### Table of volume per atom and formation energy for crystals of space group P-1

This entry holds the volume per atom and formation energy of 16 crystals of space group P-1, as calculated with PBEsol in Quantum ESPRESSO.

```
crystal       volume per atom (Å³)  formation energy (eV/atom)
Ca4Zr3HfTe12                29.748                       -1.09
TiTaNbVSe8                  20.483                       -0.75
K4PbO4                      20.472                       -1.32
SrC2                        18.523                        0.09
WMo3                        15.391                       -0.01
ZrTiSi4                     15.202                       -0.68
Ga3PN2                      14.230                       -0.15
Na4TiO4                     14.075                       -2.15
WMoO6                       13.366                       -2.09
LaB2ClO4                    13.311                       -2.79
YNbO4                       12.196                       -3.23
Ba3Ge2B6O16                 11.854                       -2.56
Zn3CdSe4O12                 11.840                       -1.09
Hf2TiVO8                    11.177                       -3.14
V2GaInO8                    10.358                       -2.10
V2AlGaO8                     9.404                       -2.41
```

- SrC2 has the highest formation energy here, at 0.09 eV/atom, and YNbO4 the lowest, at -3.23 eV/atom.
- There is a tendency for formation energy and volume per atom to go up together, with some exceptions.
- Zn3CdSe4O12 and Na4TiO4 go against this tendency. Zn3CdSe4O12 has the higher formation energy (-1.09 eV/atom against -2.15 eV/atom), yet its volume per atom is smaller (11.840 Å³ against 14.075 Å³).